**Calculated net spin moment per atom and band gap on the k-point mesh for crystals that contain oxygen**

Using VASP 6.6.1 and the PBE+U method, we computed the net spin moment per atom and band gap on the k-point mesh for 7 crystals that contain oxygen, and the table gathers them in one place. Zero stands for any gap under 0.1 eV.

```
crystal,structure,net moment per atom (μB),gap on the k-point mesh (eV)
NaTlNiO2,P2_1/c,0.0,1.44
CsCoAsO4,Pna2_1,0.0,2.63
Sr2InFeO5,Ima2,0.0,1.29
Ti3FeBi5O15,Cm,0.2,1.61
CaNi3Pt4O12,Im-3,0.3,0.36
Na12Li2Mn2O9,P-3,0.4,1.03
NaTi6Mn2O13,R-3,0.6,0.00
```

Crystals with a larger net spin moment per atom tend to have a smaller band gap on the k-point mesh. The tendency does not hold everywhere. Compared with Sr2InFeO5, Ti3FeBi5O15 has a larger net spin moment per atom (0.2 μB against 0.0 μB) but a larger band gap on the k-point mesh (1.61 eV against 1.29 eV). The largest band gap on the k-point mesh belongs to CsCoAsO4 (2.63 eV), while NaTi6Mn2O13 has the smallest (0.00 eV).